Computed bulk modulus and Poisson's ratio for crystals that contain palladium

The table below lists the bulk modulus and Poisson's ratio of 15 crystals that contain palladium, all calculated with PET-OMat-S in UPET.

| crystal | structure | bulk modulus (GPa) | Poisson's ratio |
|---|---|---|---|
| MnCoPdPt | Pmmm | 139.0 | 0.24 |
| MnFe4Ni8PdPt2 | Fmm2 | 148.0 | 0.27 |
| FeCoPd2 | Pmmm | 150.0 | 0.29 |
| Co3Ni2Pd3 | Pmm2 | 156.4 | 0.30 |
| Ni3Pd | R-3m | 189.9 | 0.32 |
| Fe2Pd3Pt3 | P-4m2 | 172.3 | 0.32 |
| Co3PdSi4 | R3 | 199.2 | 0.32 |
| MnFePd6 | Fm-3m | 153.1 | 0.32 |
| NiPd2Rh | Pmm2 | 176.4 | 0.33 |
| CoPdSi | half-Heusler | 167.8 | 0.35 |
| KPdF3 | cubic perovskite | 68.2 | 0.36 |
| Fe5Co4Pd | P4/m | 172.0 | 0.37 |
| Pd7Sb | Fm-3m | 149.2 | 0.38 |
| In8CoCuPd2 | P422 | 68.4 | 0.38 |
| LuPd2 | I4/mmm | 109.7 | 0.40 |

In this table, bulk modulus and Poisson's ratio show no clear relation to each other. Despite nearly matching bulk modulus (148.0 GPa for MnFe4Ni8PdPt2, 149.2 GPa for Pd7Sb), the two differ clearly in Poisson's ratio, with 0.27 and 0.38. For bulk modulus, the extremes are Co3PdSi4 (199.2 GPa), with the highest value, and KPdF3 (68.2 GPa), with the lowest value.